The table below lists the maximum shift of a host atom and outward shift of the neighbours of 9 point defects in crystals that contain germanium, all calculated with PBE in the unnamed plane-wave code.

| crystal | crystal structure | defect | max. shift of a host atom (Å) | mean outward shift of neighbours (Å) |
|---|---|---|---|---|
| GeO2 | P4_2/mnm | O vacancy, cell of 23 atoms | 0.10 | 0.0 |
| SiGe5Sn2 | R3m | Ge-on-Sn antisite (next to 4 Ge), cell of 32 atoms | 0.13 | -0.1 |
| Co2Ni2SiGe | Pm | Ni vacancy (next to 5 Co, 3 Ge, 3 Ni and 2 Si), cell of 23 atoms | 0.17 | 0.0 |
| Si3GeO8 | P2/m | Si vacancy (site 1 of 2), cell of 47 atoms | 0.20 | 0.1 |
| SiGe4Sn3 | Cm | Sn-on-Si antisite, cell of 32 atoms | 0.24 | 0.2 |
| Si3Ge4Sn | P-4m2 | Si vacancy (site 2 of 2), cell of 31 atoms | 0.27 | -0.2 |
| Si9Ge5 | R3m | Si vacancy (site 5 of 9), cell of 41 atoms | 0.36 | -0.3 |
| Si3Ge2C | Cm | Si vacancy (site 3 of 6), cell of 35 atoms | 0.51 | -0.4 |
| GaAuGeTe4 | I-4 | Te-on-Au antisite, cell of 35 atoms | 0.67 | 0.3 |

No consistent pattern links the outward shift of the neighbours to the maximum shift of a host atom among the crystals listed. At one end of the range stands the Te-on-Au antisite in GaAuGeTe4, whose outward shift of the neighbours of 0.3 Å is the largest in the table, and at the other end the Si vacancy in Si3Ge2C, with -0.4 Å.